# Calculated change in volume per atom, distance to the site's neighbours and substitution energy of point defects in crystals that contain aluminium

For this numerical experiment the change in volume per atom, distance to the site's neighbours and substitution energy of 9 point defects in crystals that contain aluminium were calculated with MACE-MPA-0, using MACE 0.3.16, and the results are collected in the following table.

```
crystal,crystal structure,defect,change in volume (%),mean distance to neighbours (Å),substitution energy (eV)
AlCuRu,half-Heusler,"Ga-doped, cell of 24 atoms",0.081,2.45,0.27
Al2AsP,P-4m2,"Ga-doped, cell of 32 atoms",0.105,2.44,0.35
Al2SbP,P-4m2,"Te-doped, cell of 32 atoms",0.169,2.71,-0.33
Ti3Al,P6_3/mmc,"Ta-doped, −2.25% biaxial strain in the (0001) plane, cell of 24 atoms",0.211,2.83,0.24
Al6Co,R-3m,"Ga-doped, cell of 28 atoms",0.325,2.45,0.22
AlGa4N5,I-4,"C-doped, cell of 30 atoms",0.629,1.96,2.62
Al2GaIn3N6,Cm,"C-doped, cell of 24 atoms",0.803,1.94,2.63
AlIn3P4,P-42m,"Pb-doped, −2.4% biaxial strain in the (001) plane, cell of 32 atoms",1.984,2.66,2.31
CaAl2O4,P2_1/m,"Hg-doped, cell of 56 atoms",3.467,2.23,9.61
```

As a rule, though not without exceptions, the crystals with a larger change in volume per atom are also those with a higher substitution energy. One pair that departs from this trend is Ga-doped Al6Co and Ga-doped Al2AsP. Although the change in volume per atom of Ga-doped Al6Co is larger (0.325 % compared with 0.105 %), its substitution energy of 0.22 eV is lower than the 0.35 eV found for Ga-doped Al2AsP. Within the table, Hg-doped CaAl2O4 has the largest change in volume per atom, at 3.467 %, while Ga-doped AlCuRu has the smallest, at 0.081 %. The defects are neutral, and their energies refer to atoms exchanged with the pure elements.